The table below lists the density, band gap and lattice parameter a of 14 crystals of space group P3m1 that contain selenium, which I calculated with r2SCAN+D3(BJ)-ATM in the unnamed plane-wave code.

```
crystal         density (g/cm³)  band gap (eV)   a (Å)
PtTeSe                      9.8           0.00  3.9055
Ga5In3Te2Se2S4              4.9           0.00  3.8506
Hg4TeSe3                    7.9           0.00  4.4204
Ga2Tl2Se3S                  6.3           0.46  3.8864
Cd4TeSe3                    5.6           0.59  4.3950
Ga3InTeSe3                  5.2           0.82  3.9068
Zn8Te2Se3S3                 5.1           0.84  3.9951
SiSeS                       3.8           1.01  3.3816
Zn4TeSe3                    5.4           1.08  4.0647
Ga2In2Se3S                  5.0           1.13  3.8473
Cd4SeS3                     5.0           1.25  4.1854
SnSeS                       5.1           1.26  3.7454
Al4Se3S                     3.2           1.55  3.6998
Zn4SeS3                     4.5           2.22  3.8414
```

Of all entries, Hg4TeSe3 shows the largest lattice parameter a (4.4204 Å), while SiSeS shows the smallest lattice parameter a (3.3816 Å). The data show a positive link between density and lattice parameter a, although some crystals may not follow it. I find that Ga2Tl2Se3S and Cd4SeS3 break the tendency. Ga2Tl2Se3S has the higher density (6.3 g/cm³ to 5.0 g/cm³), while its lattice parameter a, 3.8864 Å, is smaller than that of Cd4SeS3, 4.1854 Å. The series Zn4TeSe3 4.0647 Å, Cd4TeSe3 4.3950 Å, Hg4TeSe3 4.4204 Å changes one element down a group of the periodic table, and each step raises the lattice parameter a. Mean lattice parameter a: 3.8259 Å for the 9 crystals that contain sulfur, 4.1385 Å for the others.